For 12 crystals of space group P4mm that contain platinum, maximum atomic spin moments were computed with PBE, using SIESTA, and are collected below. The geometries used here come from an earlier relaxation with PBEsol. For reference, the mean atomic mass is read off the formula rather than calculated.

| crystal | mean atomic mass (u) | max. spin moment of an atom (μB) |
|---|---|---|
| MnFeNi9Pt | 69.5 | 3.124 |
| MnCoNi9Pt | 69.8 | 3.155 |
| MnNi9PtRu | 73.3 | 3.153 |
| MnNi9PdPt | 73.7 | 3.153 |
| Fe5Co6NiPt2 | 77.3 | 2.750 |
| Fe5Co6CuPt2 | 77.6 | 2.711 |
| Fe2Co2NiPt | 80.6 | 2.705 |
| MnFeNiPt | 91.1 | 3.421 |
| Fe2CoPt | 91.4 | 2.942 |
| CoNiPdPt | 104.8 | 1.923 |
| Mn2Ni3Pt3 | 108.9 | 3.634 |
| Fe2Pd3Pt3 | 127.0 | 3.254 |

Across these crystals, maximum atomic spin moment and mean atomic mass do not follow each other in any evident way. The largest maximum atomic spin moment in the table belongs to Mn2Ni3Pt3 (3.634 μB), the smallest maximum atomic spin moment to CoNiPdPt (1.923 μB).